# Summary of layer spacing and electron affinity across sheets that contain hydrogen

This table holds layer spacing and electron affinity of 10 sheets that contain hydrogen, each computed with PBE+D3(BJ) using VASP.

| crystal | form | layer spacing (Å) | electron affinity (eV) |
|---|---|---|---|
| Mg2H2O3 | 3 layers | 7.2608 | 1.007 |
| SrH4O3 | 2 layers | 5.8747 | 2.183 |
| CuH2SO5 | 2 layers | 5.0697 | 6.383 |
| CaH2O2 | 3 layers | 4.7784 | 1.073 |
| CaCdH4O4 | 2 layers | 4.7263 | 1.795 |
| CdH2O2 | 2 layers | 4.6233 | 2.380 |
| MgCdH4O4 | 2 layers | 4.6187 | 1.636 |
| MgH2O2 | 3 layers | 4.6108 | 1.040 |
| HC | 2 layers | 4.5985 | 1.237 |
| MgZnH4O4 | 3 layers | 4.5947 | 1.230 |

In this set, the layer spacing does not follow the electron affinity in any clear way. CuH2SO5 has the largest electron affinity (6.383 eV), Mg2H2O3 the smallest (1.007 eV).